The work function and surface energy were calculated for 18 films with (11-20) faces. The method is PBEsol. The program is GPAW 26.7.0.

| crystal | crystal structure | film | work function (eV) | surface energy (J/m²) |
|---|---|---|---|---|
| Y2SeC(11-20) | R-3m | 5.6 Å | 3.104 | 1.7 |
| TiAs(11-20) | NiAs type | 9.0 Å | 4.257 | 1.6 |
| HfB2(11-20) | P6/mmm | 9.4 Å | 4.346 | 4.0 |
| Al2Ni(11-20) | P-3m1 | 5.6 Å | 4.394 | 1.6 |
| Y(11-20) | hcp | 5.4 Å | 2.942 | 1.1 |
| B2CS(11-20) | R3m | 4.3 Å | 4.806 | 1.6 |
| MgAu2Sn2Pb(11-20) | R3m | 4.6 Å | 4.007 | 0.8 |
| FeMo2(11-20) | CdI2 type | 6.5 Å | 4.817 | 2.9 |
| CuAuSn2(11-20) | P-6m2 | 6.3 Å | 4.337 | 0.9 |
| CuSn(11-20) | NiAs type | 8.2 Å | 4.583 | 1.0 |
| NbSiC2(11-20) | R3m | 8.0 Å | 4.042 | 2.0 |
| NiSi2(11-20) | P-3m1 | 4.3 Å | 4.710 | 1.3 |
| Hf2AsP(11-20) | P6_3/mmc | 3.7 Å | 4.677 | 1.5 |
| Nb2C(11-20) | CdI2 type | 4.7 Å | 3.465 | 3.3 |
| NiAs(11-20) | NiAs type | 3.6 Å | 4.668 | 0.8 |
| NiCu(11-20) | R-3m | 7.4 Å | 4.547 | 2.4 |
| TaNbN2(11-20) | P-6m2 | 4.4 Å | 4.148 | 2.8 |
| TaNbP2(11-20) | P-6m2 | 8.2 Å | 4.193 | 2.7 |

The work function ranges from 2.942 eV for Y(11-20) to 4.817 eV for FeMo2(11-20). The surface energy and the work function show no clear relation in this table.